## Table of formation energy, volume per atom and density for crystals of space group P6_222

Calculations with SevenNet-l3i5 in SevenNet gave the formation energy, volume per atom and density of 6 crystals of space group P6_222, which are listed in the table. Mean atomic masses were taken from the formulas, not from the calculations.

| crystal | formation energy (eV/atom) | volume per atom (Å³) | mean atomic mass (u) | density (g/cm³) |
|---|---|---|---|---|
| SnO2 | -1.242 | 23.612 | 50.2 | 3.53 |
| GeO2 | -1.557 | 16.783 | 34.9 | 3.45 |
| Mg2Cu | -0.112 | 18.102 | 37.4 | 3.43 |
| CO2 | -0.603 | 8.373 | 14.7 | 2.91 |
| SiO2 | -2.789 | 14.022 | 20.0 | 2.37 |
| SiS2 | -0.362 | 27.602 | 30.7 | 1.85 |

A larger volume per atom tended to go with a higher mean atomic mass in this table. An example that did not follow was SiS2 against Mg2Cu. The volume per atom was 27.602 Å³ for SiS2 and 18.102 Å³ for Mg2Cu, yet the mean atomic mass of SiS2 (30.7 u) was lower than that of Mg2Cu (37.4 u). The volume per atom was largest for SiS2 and smallest for CO2, with values of 27.602 Å³ and 8.373 Å³.